With rSCAN in VASP, the ionisation energy, electron affinity and band gap were calculated for 6 films that contain fluorine. The table collects the results. All structures were first relaxed with PBEsol, and these relaxed structures were used here.

```
crystal        crystal structure    film  ionisation energy (eV)  electron affinity (eV)  band gap (eV)
CaHgF4(100)                 Cmmm  10.9 Å                     8.3                    5.98           2.29
Li2PtF6(001)            P4_2/mnm  18.3 Å                     7.5                    4.68           2.85
Sc3C2F(11-20)              P-3m1   9.9 Å                     3.5                    2.76           0.70
SnF2(001)               P4_12_12  12.4 Å                     6.0                    2.22           3.76
YF3(10-10)                 P-3m1  17.0 Å                     9.5                    1.53           7.97
LiF(001)               rock salt  16.0 Å                     8.2                    0.44           7.73
```

Across the table, a smaller band gap is mostly found in crystals whose electron affinity is larger. Not every pair follows this. CaHgF4(100) has a larger electron affinity than Sc3C2F(11-20), 5.98 eV against 2.76 eV, yet its band gap is larger: 2.29 eV against 0.70 eV.